Computed mean nearest-neighbour distance and formation energy for crystals of space group Fm-3m

For 7 crystals of space group Fm-3m, mean nearest-neighbour distance and formation energy were calculated with PET-OMAD-S, using UPET. The results are tabulated below. Atomic masses were taken from the formulas. They are not calculation output.

```
crystal	mean atomic mass (u)	mean nearest-neighbour distance (Å)	formation energy (eV/atom)
AlBiH6	30	1.80	0.289
Cd3WS6	71	2.57	0.147
BaLi3	40	3.46	0.096
Ag2SeBr6	86	2.74	-0.072
Cs2AgBiBr6	106	3.00	-1.245
Cs2WCl6	74	2.64	-1.430
Cs2TlBiCl6	89	2.98	-1.461
```

The highest formation energy in the table belongs to AlBiH6 (0.289 eV/atom), the lowest to Cs2TlBiCl6 (−1.461 eV/atom). A higher mean atomic mass generally goes with a lower formation energy, though not in every case.

The tendency does not hold for Cd3WS6 and BaLi3. Despite a higher mean atomic mass (71 u against 40 u), Cd3WS6 has a higher formation energy, 0.147 eV/atom against 0.096 eV/atom. The 3 crystals that contain caesium have a mean formation energy of −1.379 eV/atom. The others average 0.115 eV/atom.